Below you will find 19 tungsten vacancies in crystals that contain tungsten with their defect formation energy and density of states near the Fermi level, all of them computed with PBEsol in VASP.

```
crystal   crystal structure                                                               defect  defect formation energy (eV)  DOS within 0.4 eV of the Fermi level (states/eV per atom)
TaW2C3                P-6m2                                          W vacancy, cell of 23 atoms                          6.39                                                       0.39
WC                  WC type                                          W vacancy, cell of 35 atoms                          6.34                                                       0.26
Ti3WC4                 R-3m                                          W vacancy, cell of 31 atoms                          4.49                                                       0.26
NbWMo                  P3m1                                          W vacancy, cell of 26 atoms                          4.18                                                       0.67
W                       bcc                                          W vacancy, cell of 31 atoms                          3.55                                                       0.47
W3Si5Ge                Fmm2                  W vacancy (next to 1 Ge and 9 Si), cell of 26 atoms                          3.21                                                       0.18
W2Si3Ge                  Pm                  W vacancy (next to 1 Ge and 9 Si), cell of 23 atoms                          3.04                                                       0.14
WMoC                   P3m1                                          W vacancy, cell of 26 atoms                          2.32                                                       0.45
Re2W                  P-3m1                                          W vacancy, cell of 23 atoms                          2.25                                                       0.88
W2C                    Pbcn                                          W vacancy, cell of 23 atoms                          2.12                                                       0.44
Nb2WCN2                Amm2                                          W vacancy, cell of 29 atoms                          1.98                                                       0.33
TiWSi2                 Pmm2                                          W vacancy, cell of 31 atoms                          1.81                                                       0.52
Ti3W3Sb2                R32                                          W vacancy, cell of 31 atoms                          1.57                                                       0.69
WB2                P6_3/mmc                                          W vacancy, cell of 47 atoms                          1.30                                                       0.26
CuW                  P4/mmm   W vacancy, −3% biaxial strain in the (001) plane, cell of 31 atoms                          1.07                                                       0.66
AlW2N              P6_3/mmc                                          W vacancy, cell of 31 atoms                          0.17                                                       0.56
W2MoN3                P-6m2  W vacancy, +2% biaxial strain in the (0001) plane, cell of 23 atoms                         -1.23                                                       0.46
WN                NiAs type                                          W vacancy, cell of 35 atoms                         -1.38                                                       0.41
TaWN2                  Pmm2                                          W vacancy, cell of 31 atoms                         -1.81                                                       0.23
```

The W vacancy in Re2W has the highest density of states near the Fermi level in the table, 0.88 states/eV per atom, and the W vacancy in W2Si3Ge the lowest, 0.14 states/eV per atom. Knowing the defect formation energy of one of these crystals doesn't tell you much about its density of states near the Fermi level. The 3 crystals that contain silicon have a mean density of states near the Fermi level of 0.28 states/eV per atom, the others one of 0.46 states/eV per atom.

These are neutral defects, and the energies count atoms as exchanged with the pure elements.